Here you will find 12 point defects in crystals that contain lithium, each with its change in volume per atom and distance to the site's neighbours. None of these values are measured. They come from PBEsol calculations run in GPAW 26.7.0.

```
crystal      crystal structure                      defect  change in volume (%)  mean distance to neighbours (Å)
LiBC                  P6_3/mmc  Ge-doped, cell of 54 atoms                  3.57                             1.82
Li3BS3                    Pnma  Be-doped, cell of 28 atoms                 -0.62                             2.02
LiCo6P4                  P-6m2                    12.5% Te                  5.07                             2.41
LiAl2Rh                Heusler  Si-doped, cell of 32 atoms                 -0.64                             2.54
SrLi3GaTe4               P-43m  Ti-doped, cell of 36 atoms                  0.96                             2.65
Li2GaRh                  F-43m  Au-doped, cell of 32 atoms                  1.74                             2.65
Li8AlGa3Rh4              P-43m  Cd-doped, cell of 32 atoms                  1.81                             2.68
Li5TiP3                   C2/c  Bi-doped, cell of 36 atoms                  3.56                             2.69
Li4Fe4As3P                Amm2                    12.5% Au                  0.45                             2.79
SrLiSn                P6_3/mmc                    8.33% In                  0.31                             2.96
Li2Sn5                  P4/mbm                      10% Bi                  2.00                             3.12
Li                        R-3m   Y-doped, cell of 48 atoms                  1.16                             3.20
```

- LiCo6P4 with 12.5% Te has the largest change in volume per atom in the table, at 5.07 %. The smallest change in volume per atom belongs to Si-doped LiAl2Rh, at -0.64 %.
- Sorting by distance to the site's neighbours does not put the crystals in any recognisable order of change in volume per atom.
- Ti-doped SrLi3GaTe4 (2.65 Å) and Bi-doped Li5TiP3 (2.69 Å) are close in distance to the site's neighbours, but their changes in volume per atom differ clearly, at 0.96 % and 3.56 %.